Data for crystals of three elements: calculated minimum direct gaps

Listed here are 18 crystals of three elements with their minimum direct gaps. These are calculated values, obtained with PBE in Elk, not measurements. Before these calculations, the structures had been relaxed with another method, PBEsol. The mean atomic mass is given from the formula of each crystal. No calculation of the structure enters it.

| crystal | structure | minimum direct gap (eV) | mean atomic mass (u) |
|---|---|---|---|
| KYF4 | R-3m | 7.392 | 34.00 |
| CaClF | P4/nmm | 5.639 | 31.51 |
| NaScO2 | R-3m | 4.776 | 24.99 |
| CaZrO3 | P4mm | 3.845 | 35.86 |
| ZrNF | half-Heusler | 3.813 | 41.41 |
| Al3InN4 | Pm-3m | 3.288 | 31.47 |
| ScGaN2 | R-3m | 2.896 | 35.67 |
| Mg2SeS | P-4m2 | 2.852 | 39.91 |
| CaTiO3 | cubic perovskite | 2.378 | 27.19 |
| SrSnO3 | cubic perovskite | 2.315 | 50.87 |
| ScNbO4 | P-4m2 | 2.225 | 33.64 |
| CdZnS2 | P3m1 | 1.448 | 60.48 |
| Ba2HN | R-3m | 1.335 | 72.42 |
| CdSnO2 | I4mm | 0.927 | 65.78 |
| YGa4N5 | R-3m | 0.779 | 43.78 |
| Zn2TeSe | P3m1 | 0.550 | 84.33 |
| K3SbTe4 | I-43m | 0.267 | 93.68 |
| In3AsP2 | P3m1 | 0.225 | 80.22 |

Broadly, the minimum direct gap moves against the mean atomic mass: a higher mean atomic mass mostly goes with a smaller minimum direct gap. One exception is CaZrO3. Its mean atomic mass is higher than that of CaTiO3 (35.86 u against 27.19 u), yet its minimum direct gap is larger (3.845 eV against 2.378 eV).